**Computed Poisson's ratio, density, bulk modulus and transverse speed of sound of crystals of space group Imm2**

For 12 crystals of space group Imm2 the Poisson's ratio, density, bulk modulus and transverse speed of sound were computed with MACE-MPA-0, using MACE, and the results are listed below.

```
crystal,Poisson's ratio,density (g/cm³),bulk modulus (GPa),transverse speed of sound (km/s)
ZrTiVN3,0.32,6.25,236.00,3.914
ScTa2VO8,0.30,6.82,199.57,3.626
ZrHf3N4,0.26,12.01,259.89,3.532
CoIrRu,0.25,14.77,293.47,3.449
Zr3MoN2,0.32,7.21,172.26,3.151
Al2In3P5,0.31,3.81,83.06,3.096
MgZn4S5,0.32,3.56,67.56,2.780
TiNiS2,0.33,4.77,93.76,2.771
CoNi2Cu4,0.31,8.88,153.88,2.723
Hf3MoN2,0.31,12.35,187.45,2.583
Ge2SeS3,0.29,4.29,57.37,2.579
Zn3TeSeS,0.31,4.92,52.25,2.135
```

CoIrRu has the highest density, at 14.77 g/cm³, while MgZn4S5 has the lowest, at 3.56 g/cm³. If you compare densities and bulk moduli, the crystals with the higher densities mostly also have the higher bulk moduli. An example that does not fit is CoNi2Cu4 against ZrTiVN3: 8.88 g/cm³ against 6.25 g/cm³ in density, but 153.88 GPa against 236.00 GPa in bulk modulus, so the bulk modulus of CoNi2Cu4 is lower.